Values of minimum direct gap, maximum zone-centre phonon frequency without LO shift, minimum optical phonon frequency and density for 11 crystals of four elements are given below. They were calculated with VASP at the PBEsol level.

| crystal | minimum direct gap (eV) | max. phonon at Γ, no LO shift (cm⁻¹) | min. optical phonon at Γ (cm⁻¹) | density (g/cm³) |
|---|---|---|---|---|
| ScZnAlC2 (P-4m2) | 0.525 | 562.11 | 78 | 4.1 |
| LuSc2InN4 (P2/m) | 0.602 | 609.92 | 109 | 7.5 |
| RbCaInP2 (P-4m2) | 0.949 | 319.35 | 47 | 3.0 |
| Al3InAs3P (Cm) | 1.422 | 409.65 | 77 | 4.0 |
| Al4CdAs4S (R3m) | 1.444 | 446.38 | 39 | 4.0 |
| BaSrNF (R3m) | 1.511 | 422.32 | 81 | 5.2 |
| MgZn2Se2S (Imm2) | 1.686 | 344.06 | 61 | 4.3 |
| CsLiTa2O6 (P4/mmm) | 2.024 | 845.92 | -210 | 7.7 |
| ScInBi2O6 (R-3) | 2.814 | 636.12 | 95 | 7.8 |
| Sr2ZnWO6 (I4/m) | 3.198 | 829.11 | -28 | 7.0 |
| Ba3ZrHf2O9 (P4/mmm) | 3.476 | 734.11 | 67 | 7.7 |

ScInBi2O6 and RbCaInP2 mark the two ends of the density range. The value is 7.8 g/cm³ for ScInBi2O6 and 3.0 g/cm³ for RbCaInP2. A higher density tends to go with a higher maximum zone-centre phonon frequency without LO shift. This is a tendency, not a strict rule. Compare MgZn2Se2S with Al4CdAs4S. The density is 4.3 g/cm³ for MgZn2Se2S and 4.0 g/cm³ for Al4CdAs4S. The maximum zone-centre phonon frequency without LO shift is 344.06 cm⁻¹ for MgZn2Se2S and 446.38 cm⁻¹ for Al4CdAs4S, so MgZn2Se2S has the lower maximum zone-centre phonon frequency without LO shift despite its higher density. Another case is BaSrNF compared with ScZnAlC2. BaSrNF has the higher density of the two, 5.2 g/cm³, while ScZnAlC2 has 4.1 g/cm³. However, the maximum zone-centre phonon frequency without LO shift of BaSrNF is 422.32 cm⁻¹, which is lower than the value for ScZnAlC2, 562.11 cm⁻¹. In the table below, a phonon frequency with a minus sign is imaginary. The structure is then not stable in the form given.